Crystals with the wurtzite structure: computed Young's modulus, elastic constant C12 and lattice parameter a

We calculate the Young's modulus, elastic constant C12 and lattice parameter a of 19 crystals with the wurtzite structure with SevenNet-0, using SevenNet 0.13.0, and collect the results in the table below.

```
crystal  Young's modulus (GPa)  C12 (GPa)  a (Å)
AlN                     259.38        148  3.128
ZnO                     105.10        116  3.289
BeO                     337.55        127  2.713
MgO                     115.12         91  3.305
ZnS                      79.89         54  3.850
CuO                      47.78        113  3.177
AlAs                     87.03         49  4.042
CdSe                     33.88         39  4.390
WN                      117.32        226  2.922
AlSb                     47.10         40  4.401
MgS                      55.72         41  4.041
InP                      76.15         40  4.213
BeSe                     94.83         46  3.657
InN                     125.96         91  3.577
SiGe                     85.29         55  3.934
MgSe                     51.79         37  4.248
BeS                     127.92         67  3.446
GeSn                     32.71         33  4.397
CdS                      37.29         45  4.205
```

The lattice parameter a and the elastic constant C12 tend to run in opposite directions: where the lattice parameter a is larger, the elastic constant C12 is usually lower. AlSb departs from this tendency. Its lattice parameter a is larger than that of MgSe (4.401 Å against 4.248 Å), but its elastic constant C12 is higher (40 GPa against 37 GPa). Another exception concerns SiGe and BeSe. The lattice parameter a of SiGe reaches 3.934 Å, while that of BeSe is 3.657 Å, but the elastic constant C12 of SiGe is higher at 55 GPa compared with 46 GPa for BeSe. Along the series MgO 3.305 Å, MgS 4.041 Å, MgSe 4.248 Å, where only one element moves down its group, the lattice parameter a rises at each step.